Below are the band gap and mean nearest-neighbour distance of 7 films that contain gallium. All values were calculated with PBE in SIESTA.

| crystal | crystal structure | film | band gap (eV) | mean nearest-neighbour distance (Å) |
|---|---|---|---|---|
| AlGaSbP(11-20) | R3m | 4.1 Å | 1.70 | 2.42 |
| LaGa2(10-11) | P6/mmm | 5.7 Å | 0.00 | 2.80 |
| LiTa6Ga2C3(10-10) | – | 8 Å, Li at the surface | 0.00 | 2.28 |
| Ta6Ga2InC3(10-10) | – | 8 Å, In at the surface | 0.00 | 2.33 |
| GaSe(10-10) | NiAs type | 13.3 Å | 0.00 | 2.75 |
| Li2GaPTe(110) | – | 10 Å, Li at the surface | 0.00 | 2.54 |
| Ti2Al3Ga3(100) | – | 8 Å, Al at the surface | 0.00 | 2.71 |

For mean nearest-neighbour distance, the extremes were LaGa2(10-11) at 2.80 Å and LiTa6Ga2C3(10-10) at 2.28 Å. Across the table, the band gap gave no clear indication of the mean nearest-neighbour distance.